Worked example: maximum shift of a host atom and maximum gap near the Fermi level of hydrogen interstitials in crystals that contain oxygen

In the table that follows, each of 9 hydrogen interstitials in crystals that contain oxygen is listed with its maximum shift of a host atom and maximum gap near the Fermi level, as calculated in VASP with PBEsol.

\begin{tabular}{lrrrr}
\hline
crystal & crystal structure & defect & max. shift of a host atom (Å) & max. gap near the Fermi level (eV) \\
\hline
SnO2 & P4\_2/mnm & H interstitial, cell of 25 atoms & 0.4 & 1.1 \\
MgGaInO4 & R3m & H interstitial, cell of 29 atoms & 0.5 & 1.8 \\
HfGe2SnO8 & Cmm2 & H interstitial, cell of 25 atoms & 0.3 & 2.0 \\
KLiTa2O6 & Pmm2 & H interstitial, cell of 31 atoms & 0.4 & 2.1 \\
TiSn3O8 & Cmmm & H interstitial, cell of 25 atoms & 0.3 & 2.1 \\
AlGa3GeO8 & Cm & H interstitial, cell of 27 atoms & 0.2 & 2.6 \\
Hf3TiO8 & I-42m & H interstitial, cell of 25 atoms & 0.4 & 3.4 \\
Ge4PbO9 & C2 & H interstitial, cell of 29 atoms & 0.4 & 3.5 \\
LiAlO2 & P4\_12\_12 & H interstitial, cell of 33 atoms & 0.4 & 4.4 \\
\hline
\end{tabular}

- In this set of crystals, knowing the maximum shift of a host atom tells us little about the maximum gap near the Fermi level.
- Of all the crystals in the table, the H interstitial in LiAlO2 has the largest maximum gap near the Fermi level, 4.4 eV, and the H interstitial in SnO2 the smallest, 1.1 eV.
- The 3 crystals that contain tin have a mean maximum gap near the Fermi level of 1.7 eV, while the others average 3.0 eV.